The table lists the maximum atomic spin moment and gap between filled and empty levels of 9 point defects in crystals that contain fluorine, as calculated with LDA in GPAW 26.7.0.

```
crystal     crystal structure                                      defect  max. spin moment of an atom (μB)  gap between filled and empty levels (eV)
AgAuF4                 I4/mcm                                     6.25% O                             0.214                                      0.18
TiTl4SnF12              P-3m1                  Pb-doped, cell of 36 atoms                             0.278                                      0.08
CaF2                 fluorite            F interstitial, cell of 25 atoms                             0.349                                      0.00
BaCaCl2F2                P4mm                                       25% S                             0.367                                      0.04
H4NF                   P6_3mc                                       25% O                             0.453                                      0.00
NiPtF6                    R-3                Pt vacancy, cell of 31 atoms                             1.589                                      0.00
Na2FeCoF6                C2/m  F vacancy (next to 2 Co), cell of 29 atoms                             3.653                                      0.00
Cs2TlFeF6               Fm-3m                  Hg-doped, cell of 40 atoms                             4.056                                      0.06
RbMnF3       cubic perovskite                  Ga-doped, cell of 40 atoms                             4.314                                      0.10
```

In the present data, the maximum atomic spin moment and the gap between filled and empty levels are not related in any evident way.